**Computed formation energy and volume per atom for a set of crystals that contain neodymium**

We report the formation energy and volume per atom of 8 crystals that contain neodymium, calculated at the PBE level with VASP 6.6.1. The mean atomic mass listed in the table is obtained from the composition alone and not from the calculations.

| crystal | structure | formation energy (eV/atom) | mean atomic mass (u) | volume per atom (Å³) |
|---|---|---|---|---|
| NdCr4C4 | P4_2/nmc | 0.20 | 44.5 | 10.1 |
| Nd2Mn5B4 | Pbam | 0.01 | 55.1 | 12.0 |
| NdIn2Ni9 | P4/mbm | -0.21 | 75.2 | 13.8 |
| Nd2Cr15Ga2 | R-3m | 0.27 | 63.6 | 14.2 |
| Nd3Ni6Si2 | Im-3m | -0.54 | 76.5 | 16.2 |
| NdHf2Co2Rh3 | Pbam | -0.42 | 116.0 | 16.9 |
| Nd3Al2Ni6 | Im-3m | -0.45 | 76.3 | 17.0 |
| Nd2Co3Sb4 | Ibam | -0.54 | 105.8 | 21.6 |

NdIn2Ni9 and Nd3Ni6Si2 have nearly the same mean atomic mass (75.2 u and 76.5 u) but clearly different values of the formation energy (-0.21 eV/atom and -0.54 eV/atom). A higher mean atomic mass is, for the most part, accompanied by a lower formation energy.

Comparing NdHf2Co2Rh3 with Nd3Ni6Si2 illustrates a departure from the trend. With a mean atomic mass of 116.0 u against 76.5 u, NdHf2Co2Rh3 might be expected to follow the pattern, yet its formation energy of -0.42 eV/atom is higher than the -0.54 eV/atom found for Nd3Ni6Si2. A mean formation energy of -0.40 eV/atom is obtained for the 3 crystals that contain nickel, as opposed to -0.10 eV/atom for the rest of the set.